# Computed mean nearest-neighbour distance and surface energy of films that contain carbon

All values in this table were calculated with PBEsol, using GPAW. It covers the mean nearest-neighbour distance and surface energy of 10 films that contain carbon.

```
crystal	crystal structure	film	mean nearest-neighbour distance (Å)	surface energy (J/m²)
SiGeC(11-20)	P3m1	8.3 Å	1.97	1.11
Y2SeC(11-20)	R-3m	5.6 Å	2.49	1.71
TaNb2C3(001)	I4/mmm	13.4 Å	2.16	1.72
Si5Ge2C3(100)	C2	11.4 Å	2.01	1.77
HfC(001)	rock salt	13.9 Å	2.26	1.96
TiC(110)	zinc blende	8.3 Å	1.98	2.06
TaVC2(10-10)	R-3m	3.5 Å	2.03	3.05
Mo2C(001)	Pbcn	7.8 Å	2.06	3.59
ZrHfC2(11-20)	R-3m	9.8 Å	2.22	3.73
MoC(11-20)	WC type	7.2 Å	2.10	3.73
```

The mean nearest-neighbour distance was largest for Y2SeC(11-20) (2.49 Å) and smallest for SiGeC(11-20) (1.97 Å). The data showed no consistent trend between the surface energy and the mean nearest-neighbour distance.